### Table of density of states at the Fermi level, volume per atom and density for crystals of two elements

Calculated values of density of states at the Fermi level, volume per atom and density for 6 crystals of two elements follow. Method: vdW-DF-C09, program: SIESTA.

```
crystal	DOS at the Fermi level (states/eV per atom)	volume per atom (Å³)	density (g/cm³)
MoSi2 (I4/mmm)	0.082	13.5	6.24
NbTe2 (CdI2 type)	0.697	26.3	7.32
HfCl3 (P-31m)	0.710	22.8	5.19
TiCl3 (P-31m)	0.726	21.8	2.93
ZrCl3 (P-31m)	0.852	23.4	3.50
SnCl3 (P-31m)	1.018	26.6	3.51
```

- The density of states at the Fermi level ranges from 0.082 states/eV per atom for MoSi2 to 1.018 states/eV per atom for SnCl3.
- A higher density of states at the Fermi level tends to go with a lower density in this set.
- The trend breaks for SnCl3 and TiCl3. Although the density of states at the Fermi level of SnCl3 is higher, at 1.018 states/eV per atom against 0.726 states/eV per atom, its density of 3.51 g/cm³ is higher than the 2.93 g/cm³ of TiCl3.